Crystals of space group Cm compared by mean nearest-neighbour distance, band gap and density

For 9 crystals of space group Cm, the table gives the mean nearest-neighbour distance, band gap and density as calculated with rSCAN in VASP. The formula fixes the mean atomic mass, so no calculation enters it.

| crystal | mean nearest-neighbour distance (Å) | band gap (eV) | density (g/cm³) | mean atomic mass (u) |
|---|---|---|---|---|
| Al2GaIn2Sb5 | 2.702 | 0.714 | 5.06 | 96 |
| In4As3P | 2.601 | 0.256 | 5.35 | 89 |
| In2AsP | 2.578 | 0.498 | 5.15 | 84 |
| Ga3InAs4 | 2.478 | 0.393 | 5.35 | 78 |
| GePb3C2 | 2.384 | 0.000 | 8.79 | 120 |
| GeSn3C2 | 2.276 | 0.000 | 6.38 | 75 |
| Si2GeSnC2 | 2.019 | 0.000 | 4.94 | 45 |
| Si3GeC2 | 1.980 | 0.000 | 3.81 | 30 |
| Ta3SbN4O4 | 1.945 | 2.600 | 8.03 | 65 |

Where the mean nearest-neighbour distance is larger, the mean atomic mass tends to be higher too. In4As3P and GePb3C2 break the tendency. The mean nearest-neighbour distance is larger for In4As3P (2.601 Å, against 2.384 Å), while the mean atomic mass is lower for In4As3P (89 u, against 120 u). The mean nearest-neighbour distance ranges from 1.945 Å for Ta3SbN4O4 to 2.702 Å for Al2GaIn2Sb5.